Computed density, minimum optical phonon frequency and volume per atom, crystals of three elements

This table holds density, minimum optical phonon frequency and volume per atom of 15 crystals of three elements, all worked out by calculation in SevenNet 0.13.0 with SevenNet-0.

```
crystal,density (g/cm³),min. optical phonon at Γ (cm⁻¹),volume per atom (Å³)
Ag2SeBr6 (Fm-3m),4.89,-72,29.2
Na2HgS2 (I4/mmm),3.89,36,26.5
KNbS3 (R3m),3.06,70,24.8
CdPbS2 (P4/mmm),6.61,-57,24.1
GaBSb2 (R3m),5.86,62,22.9
Ga6AsP5 (R3),4.21,80,21.3
Zr6Ga2Ag (P-62m),6.91,53,21.2
Ta3Pd8Si (P-6m2),12.54,-54,15.7
Bi2SeO6 (Ccce),7.59,38,14.4
CoMoSi (half-Heusler),7.20,140,14.1
ScAlN2 (P3m1),3.31,177,12.5
ZnPd3O4 (Pm-3n),7.79,-301,12.0
Si2CO6 (C222),2.55,-134,11.9
HfGeO4 (I4_1/a),8.28,122,10.5
ScNiO3 (R-3c),4.97,-244,10.1
```

The volume per atom and the minimum optical phonon frequency appear unrelated across this table. At the top of the range in minimum optical phonon frequency stands ScAlN2, with 177 cm⁻¹. At the bottom stands ZnPd3O4, with -301 cm⁻¹. The 5 crystals that contain oxygen have a mean minimum optical phonon frequency of -104 cm⁻¹. The others average 44 cm⁻¹.

The table lists imaginary frequencies as negative values. Where one appears, the structure is not stable in this form.